The values in this table come from PW91 calculations in GPAW and cover the Fermi velocity and mean nearest-neighbour distance of 12 crystals that contain aluminium.

```json
[
  {"crystal": "Al2CoRu (Heusler)", "mean Fermi velocity (×10⁵ m/s)": 4.71, "mean nearest-neighbour distance (Å)": 2.54},
  {"crystal": "Al2Ga (CdI2 type)", "mean Fermi velocity (×10⁵ m/s)": 13.68, "mean nearest-neighbour distance (Å)": 2.88},
  {"crystal": "AlAu2Sn (P-6m2)", "mean Fermi velocity (×10⁵ m/s)": 10.48, "mean nearest-neighbour distance (Å)": 2.76},
  {"crystal": "LiAl2Co (Heusler)", "mean Fermi velocity (×10⁵ m/s)": 5.19, "mean nearest-neighbour distance (Å)": 2.54},
  {"crystal": "Al2FeCo (Heusler)", "mean Fermi velocity (×10⁵ m/s)": 3.14, "mean nearest-neighbour distance (Å)": 2.48},
  {"crystal": "HfAl2 (P6/mmm)", "mean Fermi velocity (×10⁵ m/s)": 5.79, "mean nearest-neighbour distance (Å)": 2.71},
  {"crystal": "HfAlC2 (P4/mmm)", "mean Fermi velocity (×10⁵ m/s)": 4.27, "mean nearest-neighbour distance (Å)": 2.25},
  {"crystal": "TaAl3 (I4/mmm)", "mean Fermi velocity (×10⁵ m/s)": 3.36, "mean nearest-neighbour distance (Å)": 2.73},
  {"crystal": "Al2PtRh (P4/mmm)", "mean Fermi velocity (×10⁵ m/s)": 5.81, "mean nearest-neighbour distance (Å)": 2.64},
  {"crystal": "AlNi2W (Heusler)", "mean Fermi velocity (×10⁵ m/s)": 3.84, "mean nearest-neighbour distance (Å)": 2.56},
  {"crystal": "AlPt (CsCl type)", "mean Fermi velocity (×10⁵ m/s)": 10.20, "mean nearest-neighbour distance (Å)": 2.68},
  {"crystal": "Al2Si (CdI2 type)", "mean Fermi velocity (×10⁵ m/s)": 13.58, "mean nearest-neighbour distance (Å)": 2.76}
]
```

The table shows a tendency for the mean nearest-neighbour distance to increase along with the Fermi velocity. LiAl2Co departs from this tendency: its Fermi velocity is higher than that of TaAl3 (5.19 ×10⁵ m/s against 3.36 ×10⁵ m/s), yet its mean nearest-neighbour distance is smaller (2.54 Å against 2.73 Å). Al2Ga has the highest Fermi velocity in the table, at 13.68 ×10⁵ m/s, and Al2FeCo the lowest, at 3.14 ×10⁵ m/s.